Calculated minimum direct gap, mean nearest-neighbour distance and effective electron mass of crystals of space group P-3m1 that contain tellurium

The table lists the minimum direct gap, mean nearest-neighbour distance and effective electron mass of 11 crystals of space group P-3m1 that contain tellurium, calculated with rev-vdW-DF2 in VASP.

| crystal | minimum direct gap (eV) | mean nearest-neighbour distance (Å) | electron mass (mₑ) |
|---|---|---|---|
| SnBi4Te7 | 0.3 | 3.125 | 0.108 |
| Ge2Bi2Te5 | 0.5 | 3.034 | 0.128 |
| WMoTe4 | 0.9 | 2.734 | 0.487 |
| Mg2Sc2Te2S3 | 1.7 | 2.556 | 1.992 |
| Mg2Al2Te2S3 | 2.6 | 2.437 | 0.338 |
| MoTeSe | 1.2 | 2.610 | 0.579 |
| Mg2Ga2Te2S3 | 1.8 | 2.448 | 0.286 |
| Mg2In2Te2Se3 | 1.1 | 2.678 | 0.267 |
| Mg2In2Te2S3 | 1.3 | 2.582 | 0.299 |
| Y2Ge2Te5 | 0.9 | 2.991 | 0.184 |
| Sc4GeTe7 | 1.0 | 2.888 | 0.608 |

As a tendency, the mean nearest-neighbour distance is smaller in those crystals whose minimum direct gap is larger. Sc4GeTe7 and WMoTe4 go against this tendency: Sc4GeTe7 has the larger minimum direct gap of the two (1.0 eV against 0.9 eV), yet its mean nearest-neighbour distance, 2.888 Å, is larger than that of WMoTe4, 2.734 Å.